## Band gap, surface energy relative to the bulk and H2 and ionisation energy, calculated for films that contain silicon

Listed below are band gap, surface energy relative to the bulk and H2 and ionisation energy of 8 films that contain silicon. All values were calculated with r2SCAN using VASP 6.6.1.

\begin{tabular}{lrrrrr}
\hline
crystal & crystal structure & film & band gap (eV) & surface energy against bulk and H2 (J/m²) & ionisation energy (eV) \\
\hline
Si3Sn(110) & C2/m & 3.9 Å, H-capped & 3.3 & 0.3 & 5.957 \\
SiC(110) & zinc blende & 9.2 Å, H-capped & 2.4 & 0.0 & 5.273 \\
SiGe2(100) & C2/m & 5.9 Å, H-capped & 1.7 & 0.2 & 4.697 \\
SiGe5(100) & I-4m2 & 6.0 Å, H-capped & 1.7 & 0.3 & 4.736 \\
Si3GeSn2(100) & Imm2 & 4.1 Å, H-capped & 1.5 & 0.2 & 4.907 \\
SiGe(110) & zinc blende & 21.8 Å, H-capped & 1.0 & 0.3 & 4.513 \\
Si5Sn(010) & Imm2 & 11.9 Å, H-capped & 0.8 & 0.1 & 4.397 \\
Si2Ge3Sn(010) & Imm2 & 18.2 Å, H-capped & 0.7 & 0.2 & 4.240 \\
\hline
\end{tabular}

Band gap and ionisation energy tend to rise together in this table. SiGe2(100) and Si3GeSn2(100) go against this tendency. The band gap of SiGe2(100) is 1.7 eV and that of Si3GeSn2(100) is 1.5 eV, but the ionisation energy of SiGe2(100), 4.697 eV, is lower than that of Si3GeSn2(100), 4.907 eV. Si3Sn(110) has the largest band gap in the table, 3.3 eV. The smallest belongs to Si2Ge3Sn(010), with 0.7 eV. The 5 crystals that contain germanium have a mean band gap of 1.3 eV, the others one of 2.2 eV.